# Volume per atom, Young's modulus and band gap of crystals of space group P2_1/c that contain oxygen from calculation

Here we gather the calculated volume per atom, Young's modulus and band gap of 14 crystals of space group P2_1/c that contain oxygen. Every value was obtained with PBE using the unnamed code.

| crystal | volume per atom (Å³) | Young's modulus (GPa) | band gap (eV) |
|---|---|---|---|
| HfSe2O6 | 16.901 | 45.2 | 4.226 |
| Y2Si2O7 | 13.197 | 162.2 | 4.994 |
| HfGeO4 | 11.251 | 268.8 | 2.378 |
| TiO2 | 9.970 | 193.4 | 2.361 |
| IrWO4 | 11.299 | 236.0 | 0.000 |
| ScAl2InO6 | 11.256 | 159.7 | 1.938 |
| GeSnO4 | 11.105 | 251.9 | 0.776 |
| LuScAl2O6 | 11.337 | 172.6 | 3.017 |
| ZrO2 | 12.020 | 224.2 | 3.647 |
| RbPH2O4 | 14.183 | 26.1 | 5.162 |
| VO2 | 9.341 | 254.1 | 0.000 |
| LaScAl2O6 | 12.323 | 117.0 | 3.826 |
| SiGeO4 | 8.863 | 384.2 | 2.670 |
| ScAl2GaO6 | 10.126 | 115.4 | 2.619 |

On the whole, the band gap and the volume per atom rise together: where the band gap is larger, the volume per atom is mostly larger too, with some exceptions. Compare SiGeO4 with IrWO4: SiGeO4 has the larger band gap, 2.670 eV against 0.000 eV, while its volume per atom of 8.863 Å³ is smaller than the 11.299 Å³ of IrWO4. The volume per atom ranges from 8.863 Å³ for SiGeO4 up to 16.901 Å³ for HfSe2O6, so these two crystals mark the smallest and the largest volume per atom in the table. Band gaps calculated with PBE are usually smaller than the measured ones.